### Computed minimum direct gaps of crystals of space group Cmc2_1 that contain oxygen

For 8 crystals of space group Cmc2_1 that contain oxygen, the minimum direct gaps given here come from r2SCAN calculations run in VASP. The geometries were relaxed with PBEsol prior to these calculations. The formula alone fixes the mean atomic mass, so this column is not a computed result.

```
crystal   mean atomic mass (u)  minimum direct gap (eV)
Si2Sb2O                   63.1                    0.452
Si2As2O                   44.4                    1.527
Si2P2O                    26.8                    1.809
Sc2TiO5                   27.2                    3.735
Na2SiO3                   20.3                    4.863
Mg3Hf2O7                  45.2                    5.320
Si2N2O                    20.0                    5.563
Li2SiO3                   15.0                    6.303
```

The minimum direct gap of Li2SiO3, 6.303 eV, is the largest minimum direct gap listed, while that of Si2Sb2O, 0.452 eV, is the smallest minimum direct gap. Crystals with a higher mean atomic mass mostly have a smaller minimum direct gap, though not without exception. Compare Mg3Hf2O7 with Si2P2O: the mean atomic mass is 45.2 u against 26.8 u, while the minimum direct gap is 5.320 eV against 1.809 eV, so the minimum direct gap of Mg3Hf2O7 is larger despite its higher mean atomic mass. In Si2N2O 5.563 eV, Si2P2O 1.809 eV, Si2As2O 1.527 eV, Si2Sb2O 0.452 eV, one element moves down its group and the minimum direct gap falls throughout.